**Lattice parameter a and density of crystals with the zinc-blende structure**

I ran vdW-DF2 calculations in VASP for 6 crystals with the zinc-blende structure, and the table collects the resulting lattice parameter a and density. Unlike the other columns, the mean atomic mass does not depend on the calculations. It is given by the formula.

| crystal | a (Å) | mean atomic mass (u) | density (g/cm³) |
|---|---|---|---|
| BeTe | 5.78 | 68.3 | 4.71 |
| GaP | 5.63 | 50.3 | 3.75 |
| GaF | 5.75 | 44.4 | 3.09 |
| BAs | 4.90 | 42.9 | 4.83 |
| SiC | 4.43 | 20.0 | 3.07 |
| BN | 3.66 | 12.4 | 3.37 |

The lattice parameter a and the mean atomic mass broadly move together here. A larger lattice parameter a usually means a higher mean atomic mass, though not in every case. GaF and GaP are a case where the trend breaks. Although GaF has the larger lattice parameter a, at 5.75 Å versus 5.63 Å, its mean atomic mass is lower, at 44.4 u versus 50.3 u. Of all the entries, BeTe comes out with the largest lattice parameter a (5.78 Å) and BN with the smallest (3.66 Å). Compare BeTe with GaF: the lattice parameter a is 5.78 Å versus 5.75 Å, nearly equal, but the mean atomic mass is 68.3 u versus 44.4 u.